The following table reports the lattice thermal conductivity at 300 K, Debye temperature and elastic constant C12 of 12 crystals that contain indium. All values were computed at the PET-OMat-S level with UPET 0.3.1.

```
crystal      structure  lattice thermal conductivity at 300 K (W/(m K))  elastic Debye temperature (K)  C12 (GPa)
AlIn2N3          I-4m2                                             65.6                          472.4         52
Al3GaIn2P6        P3m1                                             28.2                          397.1         49
Ga2InP3          I-4m2                                             43.9                          360.9         26
GaIn2P3          I-4m2                                             38.9                          322.7         24
CuInS2           I-42d                                              7.2                          276.5         54
In3AsP2          I-4m2                                             31.8                          268.9         22
Al2InSb2As       I-4m2                                             10.7                          255.4         22
AlIn2Sb2P        I-4m2                                             14.4                          239.1         20
Ga7InSb8         F-43m                                             14.1                          235.0         28
AlGa2In2Sb5      I-4m2                                              9.7                          216.9         18
GaIn2Sb3         I-4m2                                              8.0                          194.2         16
GaIn2Bi3         I-4m2                                              4.2                          147.3         16
```

The lattice thermal conductivity at 300 K tends to be higher where the Debye temperature is higher, although the trend is not strict. One departure from the trend involves CuInS2 and Ga7InSb8: CuInS2 has the higher Debye temperature of the two (276.5 K versus 235.0 K) but the lower lattice thermal conductivity at 300 K (7.2 W/(m K) versus 14.1 W/(m K)). For the 5 crystals that contain antimony, the mean lattice thermal conductivity at 300 K amounts to 11.4 W/(m K). The remaining crystals average 31.4 W/(m K).